## Calculated work function and density of states near the Fermi level for films that contain nitrogen

For 21 films that contain nitrogen, work function and density of states near the Fermi level were calculated with r2SCAN in VASP. The table sums up what came out. Structural relaxation was done separately and earlier, with PBEsol.

```
crystal,crystal structure,film,work function (eV),DOS within 0.2 eV of the Fermi level (states/eV per atom)
Ti2N(001),I4_1/amd,8.8 Å,3.605,0.49
ZrTi2CN2(11-20),P3m1,6.2 Å,3.215,0.44
Ti2CN(010),Pmmn,4.2 Å,2.993,0.38
ZrHfN2(10-10),R-3m,3.7 Å,3.580,0.42
Ag3NO3(010),–,"9 Å, N at the surface",5.552,0.36
TaNb3N4(100),Imm2,4.4 Å,3.957,0.76
HfTaN2(11-20),P-6m2,4.5 Å,4.138,0.64
Hf3C2N(110),I4/mmm,6.9 Å,3.083,0.19
Hf4CN3(11-20),R-3m,4.8 Å,3.510,0.49
ZrHfNbN3(110),I4mm,8.9 Å,2.340,0.32
NbN(10-10),NiAs type,7.7 Å,3.638,0.40
HfMoN2(11-20),P-6m2,8.9 Å,3.970,0.58
Ta3CN2(010),Imm2,9.0 Å,4.710,0.46
ThN(001),–,"13 Å, Th at the surface",1.810,0.42
Ti3CN2(001),Immm,9.0 Å,2.905,0.46
Al2PN(11-20),R-3m,9.4 Å,4.567,0.09
TaWN2(11-20),P3m1,9.1 Å,4.151,0.39
ZrN(10-10),–,"11 Å, N at the surface",3.988,0.33
TaN(11-20),–,"7 Å, Ta at the surface",4.552,0.49
Ta2VN3(10-11),P-62m,7.2 Å,3.847,0.42
ZrHf3CN(010),Amm2,3.8 Å,3.682,0.90
```

For work function, the range runs from 1.810 eV for ThN(001) up to 5.552 eV for Ag3NO3(010). We could not find any clear link between density of states near the Fermi level and work function in these results. If we split the table, the 6 crystals that contain tantalum come to 4.226 eV on average for work function, and the remaining ones to 3.496 eV.